Values of work function, surface energy, mean nearest-neighbour distance and density of states near the Fermi level for 10 films with (110) faces follow. They were calculated with PBEsol in GPAW 26.7.0.

```
crystal,crystal structure,film,work function (eV),surface energy (J/m²),mean nearest-neighbour distance (Å),DOS within 0.2 eV of the Fermi level (states/eV per atom)
Li2TlCd(110),F-43m,7.1 Å,3.97,0.72,2.866,0.39
Ba3Sr(110),Fm-3m,10.3 Å,2.48,0.37,4.128,1.34
PtRh(110),P4/mmm,7.7 Å,5.48,2.46,2.678,1.62
ScAg(110),CsCl type,14.4 Å,3.69,1.28,2.852,1.01
GaSnTe2(110),P4/mmm,6.1 Å,4.35,0.19,2.873,0.47
YAlSi(110),Cmcm,14.8 Å,4.05,1.59,2.706,0.46
TaAlRu2(110),P4/mmm,4.4 Å,4.72,2.62,2.557,0.94
HfAl(110),Cmcm,6.2 Å,3.45,2.27,2.720,1.32
Cs(110),fcc,16.1 Å,2.00,0.08,5.309,1.22
MnInNi2(110),Heusler,4.2 Å,4.50,1.56,2.470,0.70
```

The work function is largest for PtRh(110) (5.48 eV) and smallest for Cs(110) (2.00 eV). A larger mean nearest-neighbour distance tends to go with a smaller work function, with some exceptions. Compared with HfAl(110), GaSnTe2(110) has the larger mean nearest-neighbour distance (2.873 Å against 2.720 Å), yet its work function of 4.35 eV is larger than the 3.45 eV of HfAl(110). PtRh(110) and MnInNi2(110) also depart from the tendency: the mean nearest-neighbour distance of PtRh(110) is larger (2.678 Å against 2.470 Å), but its work function is larger (5.48 eV against 4.50 eV). The mean nearest-neighbour distance hardly separates PtRh(110) (2.678 Å) from HfAl(110) (2.720 Å), while the work function does, at 5.48 eV and 3.45 eV.